## Calculated static permittivity, electronic permittivity, volume per atom and band gap of crystals that contain caesium

We calculated the static permittivity, electronic permittivity, volume per atom and band gap for 9 crystals that contain caesium and collected the results in the table below. The method was PBEsol, and the program was the unnamed code.

\begin{tabular}{lrrrrr}
\hline
crystal & structure & static relative permittivity & electronic relative permittivity & volume per atom (Å³) & band gap (eV) \\
\hline
Cs2AgSbCl6 & Fm-3m & 13.1 & 4.87 & 29.554 & 1.13 \\
CsAu3Se2 & P-3m1 & 9.5 & 6.81 & 29.598 & 1.44 \\
Cs3RbH4 & Pm-3m & 11.1 & 3.21 & 29.657 & 1.60 \\
Cs2Ca2SbAs & P4mm & 12.1 & 6.38 & 38.688 & 1.64 \\
Cs4TiGeCl12 & R-3m & 6.4 & 3.15 & 29.510 & 2.27 \\
CsRbSnCl6 & F-43m & 7.5 & 2.97 & 29.806 & 2.52 \\
Cs2BrCl & P4/mmm & 9.1 & 3.08 & 36.030 & 4.69 \\
CsCl & CsCl type & 8.4 & 2.98 & 33.666 & 5.23 \\
Cs2ZrF6 & Fm-3m & 9.5 & 2.16 & 21.665 & 7.25 \\
\hline
\end{tabular}

The largest volume per atom in the table belonged to Cs2Ca2SbAs, with 38.688 Å³, and the smallest to Cs2ZrF6, with 21.665 Å³. Sorting the crystals by electronic permittivity did not put the volume per atom in any clear order.

The band gaps we obtained with PBEsol are likely to be smaller than measured band gaps, since this is usually the case for PBEsol.